Table of maximum atomic spin moment and gap between filled and empty levels for point defects in crystals that contain silicon

The table lists maximum atomic spin moment and gap between filled and empty levels for 13 point defects in crystals that contain silicon, calculated with HSEsol in VASP. These calculations use structures relaxed with PBEsol.

```
crystal,crystal structure,defect,max. spin moment of an atom (μB),gap between filled and empty levels (eV)
Si2GeO6,C2,"In-doped, cell of 36 atoms",0.17,0.000
MgSiN2,Pna2_1,"Si vacancy, cell of 31 atoms",0.58,1.145
Sc2Si2O7,C2/m,25% Mg,0.21,0.000
OsSi,R3,"12.5% Ir, +1% biaxial strain in the (111) plane",0.22,0.000
NbInSi2O8,I-4m2,"Si vacancy (site 2 of 2), cell of 35 atoms",0.73,0.793
SiGe2Sn3N8,Pm,"In-doped, cell of 28 atoms",0.24,0.000
CaFeSi2O6,C2/c,8.33% N,3.96,1.845
SiGeO4,Pmmm,25% Fe,1.81,1.786
ZnSiO3,Imm2,"Zn vacancy, cell of 29 atoms",0.42,0.091
SiO2,P4_2/mnm,"Si vacancy, cell of 23 atoms",0.48,0.000
Si2GeN4,Cc,"Sb-doped, cell of 28 atoms",0.20,0.832
Ge2SiN4,R3m,"Cr-doped, cell of 28 atoms",1.96,2.024
TiSiO4,Cmmm,"N-doped, cell of 24 atoms",0.53,1.650
```

Broadly, a crystal with a larger maximum atomic spin moment also has a larger gap between filled and empty levels. This does not hold for the Si vacancy in SiO2 and Sb-doped Si2GeN4. Although the Si vacancy in SiO2 has the larger maximum atomic spin moment (0.48 μB against 0.20 μB), its gap between filled and empty levels of 0.000 eV is smaller than the 0.832 eV of Sb-doped Si2GeN4. With 3.96 μB, CaFeSi2O6 with 8.33% N tops the table in maximum atomic spin moment. At the bottom is In-doped Si2GeO6, with 0.17 μB.